For 7 crystals of 5 elements, the mean nearest-neighbour distance and formation energy were calculated with SevenNet-l3i5 using SevenNet 0.13.0, and the results are given below. The column for mean atomic mass is derived from the formula alone. Calculations like these do not tell whether every listed crystal can be made. Some have never been made and exist only on paper.

| crystal | mean atomic mass (u) | mean nearest-neighbour distance (Å) | formation energy (eV/atom) |
|---|---|---|---|
| Li2Ag2Sn2Sb3As (Fmm2) | 91 | 2.70 | −0.1900 |
| Zn6Be2TeSeS6 (Pm) | 51 | 2.32 | −0.7218 |
| BaSrCrBiSe6 (F-43m) | 96 | 2.76 | −0.8260 |
| Na2InH4ClO4 (P4/nmm) | 22 | 1.42 | −1.3418 |
| Ba5SrGaBiO2 (Pmm2) | 108 | 2.94 | −1.3820 |
| CaAlPbBiO6 (F-43m) | 58 | 2.11 | −1.7554 |
| RbCd2BO3F2 (R32) | 45 | 1.91 | −1.9840 |

The largest mean nearest-neighbour distance in the table belongs to Ba5SrGaBiO2 (2.94 Å), the smallest to Na2InH4ClO4 (1.42 Å). Most crystals with a higher mean atomic mass also show a larger mean nearest-neighbour distance, although the pattern is not strict. CaAlPbBiO6 has a higher mean atomic mass than Zn6Be2TeSeS6 (58 u against 51 u), yet its mean nearest-neighbour distance is smaller: 2.11 Å against 2.32 Å.